### Worked example: ionisation energy, minimum direct gap and electron affinity of films with (010) faces

For this exercise we calculated the ionisation energy, minimum direct gap and electron affinity of 16 films with (010) faces with LDA, using CP2K 2026.2, and collected the results in the table. Each crystal structure was first relaxed with PBE, and the calculations started from these geometries.

| crystal | crystal structure | film | ionisation energy (eV) | minimum direct gap (eV) | electron affinity (eV) |
|---|---|---|---|---|---|
| ScAl3N4(010) | Cm | 4.8 Å | 5.039 | 1.976 | 3.11 |
| CuAsS(010) | Pnma | 5.7 Å | 5.052 | 0.875 | 4.18 |
| LaYO3(010) | P2_1/m | 5.7 Å | 4.161 | 2.688 | 1.62 |
| Cs2Rb2Se3S3(010) | Cm | 8.0 Å | 4.345 | 1.063 | 3.28 |
| P2Te3(010) | Pnma | 5.8 Å | 4.969 | 0.461 | 4.65 |
| Ge5Te4S(010) | Cm | 6.2 Å | 5.191 | 0.728 | 4.46 |
| GaIn3Sb4(010) | Cm | 6.9 Å | 4.796 | 0.415 | 4.57 |
| SiO2(010) | Pna2_1 | 17.8 Å | 8.406 | 4.349 | 4.09 |
| Sc2AlN3(010) | Immm | 4.5 Å | 4.112 | 1.005 | 3.11 |
| Ge2N2O(010) | Cmc2_1 | 8.8 Å | 6.834 | 1.625 | 5.21 |
| Cd3TeSeS(010) | Cm | 8.8 Å | 5.795 | 1.351 | 4.44 |
| Al4As3P(010) | Cm | 10.0 Å | 5.485 | 1.119 | 4.64 |
| Si3Ge3Sn2C2(010) | Cm | 3.8 Å | 4.921 | 1.108 | 4.12 |
| ZrO2(010) | P2_1/c | 10.5 Å | 4.007 | 2.152 | 1.85 |
| LaInCu2O4(010) | C2/m | 7.3 Å | 4.676 | 1.311 | 3.38 |
| ScGaN2(010) | Pmmn | 6.7 Å | 4.630 | 1.859 | 3.08 |

In most cases, the crystal with the larger electron affinity also has the higher ionisation energy. Compare P2Te3(010) with SiO2(010). Although P2Te3(010) has the larger electron affinity of the two (4.65 eV against 4.09 eV), its ionisation energy of 4.969 eV is lower than the 8.406 eV of SiO2(010).